This data set holds 16 crystals of three elements with their Young's modulus and minimum direct gap, all calculated with PBEsol using VASP.

| crystal | structure | Young's modulus (GPa) | minimum direct gap (eV) |
|---|---|---|---|
| Al4InN5 | R-3m | 429.2 | 3.229 |
| Sc2AlN3 | Immm | 385.7 | 1.507 |
| B2CS | R3m | 329.3 | 2.782 |
| CaGeO3 | cubic perovskite | 308.6 | 1.909 |
| HfGeO4 | P2_1/c | 289.1 | 2.609 |
| Mg5ZnO6 | P4/mmm | 281.6 | 3.665 |
| Lu2Hf2O7 | Fd-3m | 261.9 | 2.499 |
| Y3InN4 | Cmmm | 260.8 | 0.780 |
| TiSi3C4 | P-4m2 | 246.0 | 1.272 |
| Al2CS | I-42d | 168.2 | 1.556 |
| ZrSO | P2_13 | 145.4 | 3.038 |
| MgZn5O6 | C2 | 111.0 | 0.999 |
| Al4Sb3P | P-43m | 81.1 | 0.871 |
| SrMg2N2 | P4mm | 80.6 | 1.370 |
| Ca3PCl3 | Pm-3m | 70.8 | 1.657 |
| SrBrF | P4/nmm | 60.4 | 5.022 |

SrBrF came out with the largest minimum direct gap (5.022 eV), while Y3InN4 had the smallest (0.780 eV). The minimum direct gap and the Young's modulus showed no clear relation in this table.